Calculated effective hole mass and effective electron mass of crystals that contain zinc

Using VASP with rev-vdW-DF2, effective hole mass and effective electron mass were computed for 6 crystals that contain zinc, and these values make up the table below. These values were computed on structures relaxed beforehand with r2SCAN. Unlike the other columns, the mean atomic mass comes from the chemical formula, not from the calculations.

| crystal | hole mass (mₑ) | mean atomic mass (u) | electron mass (mₑ) |
|---|---|---|---|
| Zn2TeSe (P3m1) | 0.189 | 84 | 0.08 |
| Zn4TeSe2S (P3m1) | 0.236 | 72 | 0.09 |
| MgZn5Te5S (P3m1) | 0.246 | 85 | 0.14 |
| Zn2CdHgS4 (R3m) | 0.279 | 72 | 0.09 |
| Zn2SeS (P3m1) | 0.314 | 60 | 0.13 |
| ZnAu2O4 (I4_1/a) | 0.854 | 75 | 1.36 |

Of all entries, ZnAu2O4 shows the largest effective hole mass (0.854 mₑ), while Zn2TeSe shows the smallest (0.189 mₑ). If the rows are compared pairwise, the one with the larger effective electron mass usually also has the larger effective hole mass. Against the tendency, MgZn5Te5S combines a larger effective electron mass than Zn2CdHgS4 (0.14 mₑ against 0.09 mₑ) with an effective hole mass that is smaller (0.246 mₑ against 0.279 mₑ).